Listed below are the calculated electron affinity and minimum direct gap of 12 films with (110) faces. All values come from PBEsol calculations carried out in GPAW.

```
crystal,crystal structure,film,electron affinity (eV),minimum direct gap (eV)
CsCl(110),CsCl type,14.4 Å,0.96,4.5
Cs2SiF6(110),Fm-3m,9.4 Å,1.35,6.5
RbAuO(110),I4/mmm,20.9 Å,1.84,1.5
CsSrCl3(110),Cmcm,16.5 Å,1.91,4.8
BaTe(110),rock salt,9.8 Å,2.58,1.7
CaTe(110),rock salt,20.0 Å,3.08,1.3
SiGe3(110),C2/m,"11.4 Å, H-capped",3.52,1.0
Mg2BeSi3N6(110),–,"10 Å, Be at the surface",3.57,2.8
MgTe2(110),Pa-3,12.4 Å,3.86,0.9
SrPbTe2(110),–,"9 Å, Pb at the surface",4.32,1.0
ZrSiO4(110),F-43m,11.7 Å,4.34,1.2
SnSeS(110),Imma,10.6 Å,5.30,0.5
```

The table shows a tendency for the minimum direct gap to be smaller in crystals whose electron affinity is larger. An exception is found in Mg2BeSi3N6(110) and RbAuO(110): although the electron affinity of Mg2BeSi3N6(110) is larger (3.57 eV against 1.84 eV), its minimum direct gap is larger than that of RbAuO(110) (2.8 eV against 1.5 eV).

Similarly, ZrSiO4(110) and MgTe2(110) do not conform. The electron affinity of ZrSiO4(110), 4.34 eV, is larger than the 3.86 eV of MgTe2(110). Even so, the minimum direct gap of ZrSiO4(110) (1.2 eV) is larger than that of MgTe2(110) (0.9 eV). Averaged over the 3 crystals that contain caesium, the minimum direct gap is 5.3 eV. For the remaining crystals the mean is 1.3 eV.